This table covers 18 crystals of three elements. For each crystal it gives the minimum direct gap, effective hole mass and effective electron mass. The values come from calculations with LDA, run in SIESTA. Before these calculations, the structures were relaxed with another method. That method was r2SCAN.

```
crystal    structure  minimum direct gap (eV)  hole mass (mₑ)  electron mass (mₑ)
Ga5As4P          R3m                    0.505            0.08                0.03
Al3Ga2As5        R3m                    0.964            0.15                0.07
Cd2SeS            Cm                    0.712            0.26                0.08
ZrSiC2        P6_3mc                    0.666            0.21                0.21
MgPb3S4         R-3m                    0.660            0.19                0.26
CdAl2O4       spinel                    2.771            0.72                0.30
Si2BP          I-42d                    0.305            0.30                0.31
Cd2HgF6        P-3m1                    1.886            2.99                0.35
LiBiO2          R-3m                    1.396            1.19                0.37
MgHCl       P6_3/mmc                    2.650            0.75                0.38
Sn2Bi2O7       Fd-3m                    2.897            3.39                0.40
K3SbS4         I-43m                    2.167            1.45                0.45
MgAl2O4       spinel                    5.391            2.44                0.46
SnSiO4        C222_1                    2.947            3.34                0.54
ZrSnO4          Pnc2                    2.906            2.29                0.55
K3PCl6         Fm-3m                    2.856            1.30                0.59
ZrSiC2          P3m1                    0.911            1.14                0.69
Cs3AuGe4        Pmmn                    1.035            0.44                0.72
```

No crystal in the table has a minimum direct gap above that of MgAl2O4, which is 5.391 eV. None has a minimum direct gap below that of Si2BP, which is 0.305 eV. Crystals with a larger effective hole mass mostly have a larger minimum direct gap as well. Si2BP and Al3Ga2As5 form an exception. Si2BP has the larger effective hole mass of the two, with 0.30 mₑ against 0.15 mₑ. Its minimum direct gap, however, is smaller, with 0.305 eV against 0.964 eV. The comparison of Cd2HgF6 with K3PCl6 also runs against the tendency. The effective hole mass is 2.99 mₑ for Cd2HgF6 and 1.30 mₑ for K3PCl6, so it is larger for Cd2HgF6. The minimum direct gap is 1.886 eV for Cd2HgF6 and 2.856 eV for K3PCl6, so it is smaller for Cd2HgF6. 6 crystals in the table contain oxygen. Their mean minimum direct gap is 3.051 eV. The mean for the other crystals is 1.276 eV.